# Screening results: density, mean nearest-neighbour distance and formation energy for crystals that contain tantalum

Using MACE with MACE-MPA-0, we computed the density, mean nearest-neighbour distance and formation energy for a set of 12 crystals that contain tantalum, listed in the table that follows. One column, the mean atomic mass, is simply worked out from the formula rather than calculated.

| crystal | structure | density (g/cm³) | mean atomic mass (u) | mean nearest-neighbour distance (Å) | formation energy (eV/atom) |
|---|---|---|---|---|---|
| TaAlO4 | P-4m2 | 7.39 | 45.3 | 1.9117 | -2.902 |
| TaAlN2O | C2/m | 6.96 | 50.4 | 1.9164 | -1.476 |
| TaSi5C6 | Pm | 4.85 | 32.8 | 1.9192 | -0.090 |
| TaVBe2C2 | P-6m2 | 8.94 | 45.7 | 1.9528 | -0.293 |
| ScTaO4 | P-4m2 | 7.45 | 48.3 | 2.0300 | -3.213 |
| TaC | P-62m | 13.12 | 96.5 | 2.1458 | -0.143 |
| Ta3NbC4 | P4/mmm | 12.62 | 85.5 | 2.2250 | -0.616 |
| Zr2Hf2TaNbN6 | Amm2 | 10.63 | 74.8 | 2.2269 | -1.514 |
| Ta3NbS10 | Pmm2 | 4.56 | 68.3 | 2.3686 | -0.621 |
| TaPdSi | P-62m | 11.68 | 105.2 | 2.4977 | -0.568 |
| TaP | NiAs type | 11.50 | 106.0 | 2.5093 | -0.854 |
| Ta2W | P4/mmm | 17.25 | 181.9 | 2.8149 | -0.071 |

The mean atomic mass and the density follow each other fairly well. A higher mean atomic mass usually means a higher density. Compare Ta3NbS10 with TaAlO4: the mean atomic mass is higher for Ta3NbS10 (68.3 u against 45.3 u), while the density is lower (4.56 g/cm³ against 7.39 g/cm³). The volume per atom of Ta3NbS10 is 24.88 Å³, compared with 10.18 Å³ for TaAlO4. That extra room is why Ta3NbS10 ends up less dense, despite its heavier atoms.